For 10 crystals of space group C2/m, the density, band gap and mean nearest-neighbour distance were calculated with PBE in Quantum ESPRESSO 7.5. The values are given below.

| crystal | density (g/cm³) | band gap (eV) | mean nearest-neighbour distance (Å) |
|---|---|---|---|
| Hf2SiGeO8 | 7.51 | 1.6 | 1.8841 |
| NiCu4 | 8.93 | 0.0 | 2.5245 |
| Li6Br3N | 2.58 | 2.4 | 2.1173 |
| Si4Ge | 2.92 | 0.6 | 2.3763 |
| Co3NiCu2 | 8.94 | 0.0 | 2.4823 |
| ScTaPb2S6 | 5.98 | 0.7 | 2.5548 |
| Fe3Ni2 | 8.25 | 0.0 | 2.4367 |
| W5Mo3N8 | 13.49 | 0.0 | 2.1818 |
| Ta3WC4 | 14.55 | 0.0 | 2.1933 |
| Sc4InN5 | 5.14 | 0.8 | 2.2284 |

Averaged over the 3 crystals that contain nickel, the band gap is 0.0 eV. Over the remaining crystals it is 0.9 eV. A tendency is seen for the density to be lower in crystals whose band gap is larger. An exception is Hf2SiGeO8: its band gap is larger than that of Si4Ge (1.6 eV against 0.6 eV), yet its density is higher (7.51 g/cm³ against 2.92 g/cm³).

PBE usually gives volumes slightly larger than measured, and so densities slightly too low.